### Computed electron affinity, minimum direct gap and ionisation energy, films that contain zinc

Calculated electron affinity, minimum direct gap and ionisation energy for 12 films that contain zinc are tabulated here. Method: HSE06@PBE, program: GPAW 26.7.0. The crystal structures had been relaxed with PBEsol before these calculations.

```
crystal	crystal structure	film	electron affinity (eV)	minimum direct gap (eV)	ionisation energy (eV)
ZnSnSb2(110)	–	9 Å, Sb at the surface	4.268	1.0	4.7
Zn2HgTe2Se(100)	Imm2	6.4 Å	3.642	2.0	5.7
Zn2HgSe3(100)	Imm2	4.1 Å	3.466	2.8	6.2
Zn3Se2S(100)	Cmc2_1	17.6 Å	3.497	3.0	6.5
ZnHgS2(11-20)	R3m	7.9 Å	4.176	2.4	6.6
MgZnCdO3(100)	Imm2	10.0 Å	4.439	2.3	6.7
ZnGeN2(010)	P2_1/c	12.7 Å	3.914	2.9	6.8
Mg3Zn2O5(110)	–	7 Å, Zn at the surface	4.448	2.7	7.1
ZnS(11-20)	wurtzite	3.8 Å	2.835	4.3	7.1
ZnCl2(010)	Pna2_1	15.6 Å	3.545	5.1	8.6
ZnGeO3(11-20)	R-3	10.0 Å	5.106	3.6	8.7
ZnWO4(001)	P2/c	4.9 Å	3.271	5.8	9.1
```

The ionisation energy ranges from 4.7 eV for ZnSnSb2(110) to 9.1 eV for ZnWO4(001). Where the ionisation energy is higher, the minimum direct gap is larger in most cases. Not every pair follows this. For MgZnCdO3(100) the ionisation energy is 6.7 eV, for Zn2HgSe3(100) it is 6.2 eV, yet the minimum direct gap of MgZnCdO3(100), at 2.3 eV, is smaller than the 2.8 eV of Zn2HgSe3(100). The 4 crystals that contain oxygen have a mean ionisation energy of 7.9 eV. The others average 6.5 eV.